The table below lists the distance to the site's neighbours and maximum gap near the Fermi level of 17 arsenic-doped crystals, all calculated with PBE in Quantum ESPRESSO 7.5.

| crystal | crystal structure | defect | mean distance to neighbours (Å) | max. gap near the Fermi level (eV) |
|---|---|---|---|---|
| C | – | As-doped, sheet, cell of 32 atoms | 1.91 | 0.353 |
| GeO2 | rutile | As-doped, cell of 24 atoms | 2.49 | 0.629 |
| Cd2SeS | P-4m2 | As-doped, cell of 32 atoms | 2.62 | 0.458 |
| Li3LaSeC | P3m1 | As-doped, cell of 24 atoms | 2.61 | 1.500 |
| SnPbTeS | R3m | As-doped, cell of 28 atoms | 3.01 | 0.238 |
| BaSi2 | Pnma | As-doped, cell of 24 atoms | 2.50 | 0.633 |
| PbS | rock salt | As-doped, cell of 32 atoms | 3.00 | 0.268 |
| CdS | wurtzite | As-doped, cell of 36 atoms | 2.63 | 0.670 |
| La2O3 | P-3m1 | As-doped, cell of 30 atoms | 3.09 | 2.501 |
| Si5Ge | P3m1 | As-doped, cell of 36 atoms | 2.44 | 0.281 |
| Pb6Te5Se | C2/m | As-doped, cell of 24 atoms | 3.05 | 0.547 |
| Zn2SeS | P-4m2 | As-doped, cell of 32 atoms | 2.42 | 1.170 |
| SrTe | rock salt | As-doped, cell of 32 atoms | 3.23 | 1.574 |
| AlGa5N6 | P3m1 | As-doped, cell of 36 atoms | 2.30 | 1.155 |
| SiGe | P3m1 | As-doped, cell of 54 atoms | 2.49 | 0.486 |
| Cd4Se3S | P-43m | As-doped, cell of 32 atoms | 2.62 | 0.390 |
| Na2ScPCO7 | P2_1/m | As-doped, cell of 48 atoms | 1.72 | 3.983 |

- The maximum gap near the Fermi level is largest for As-doped Na2ScPCO7 (3.983 eV) and smallest for As-doped SnPbTeS (0.238 eV).
- The distance to the site's neighbours and the maximum gap near the Fermi level do not appear to be related in any systematic way here.
- The mean maximum gap near the Fermi level is 2.371 eV among the 3 entries that contain oxygen and 0.695 eV among those that do not.
- As-doped La2O3 and As-doped Pb6Te5Se have almost the same distance to the site's neighbours (3.09 Å and 3.05 Å) but a clearly different maximum gap near the Fermi level: 2.501 eV against 0.547 eV.